Calculations with SevenNet-0, run in SevenNet, supplied the volume per atom and formation energy of the 18 crystals that contain germanium collected in the table below. The mean atomic mass does not come from the calculations at all but simply from the composition in the formula.

```
crystal      structure  volume per atom (Å³)  mean atomic mass (u)  formation energy (eV/atom)
GeSe         rock salt                23.164                  75.8                     −0.2002
TiPdGe           P-62m                15.956                  75.6                     −0.7269
SiGe11              Cm                23.357                  68.9                     −0.0050
SrLuAl4Ge4        P2/m                21.971                  66.1                     −0.3818
TiGe2             Fddd                16.159                  64.4                     −0.4700
CoNi3Si2Ge2       P4mm                12.389                  54.6                     −0.3245
MgGe2PbN4           Cm                14.404                  54.1                     −0.0746
SrGe2PbO6        Fm-3m                11.680                  53.6                     −1.7867
Sr2ZrGeS6        P-3m1                24.179                  53.1                     −1.3073
Fe2SiGe           P2_1                11.831                  53.1                     −0.3531
ZrHfGe2O6         Pmm2                14.202                  51.1                     −2.3226
ScGe2BiO6         Amm2                15.307                  49.5                     −1.5823
BaZr2GeO6         Pmm2                15.067                  48.8                     −2.8028
GeSnO4         P-42_1m                11.131                  42.6                     −1.6416
Si14GeSn          Amm2                21.242                  36.5                      0.0214
Ge2SiN4            R3m                 9.634                  32.8                     −0.2831
Ge2SiN4             Cc                10.925                  32.8                     −0.3838
SiGeO4          P2_1/c                 8.837                  27.5                     −2.1264
```

Broadly speaking, a higher mean atomic mass goes hand in hand with a larger volume per atom in this table. The comparison between CoNi3Si2Ge2 and Si14GeSn breaks the pattern. The mean atomic mass is 54.6 u for CoNi3Si2Ge2 and 36.5 u for Si14GeSn, but the volume per atom of CoNi3Si2Ge2, 12.389 Å³, is smaller than the 21.242 Å³ found for Si14GeSn. A near tie in mean atomic mass (75.8 u for GeSe, 75.6 u for TiPdGe) does not carry over to the volume per atom, which is 23.164 Å³ for GeSe and 15.956 Å³ for TiPdGe.

Calculations of this kind cannot tell whether all of these crystals can actually be made, and some of them exist only on paper.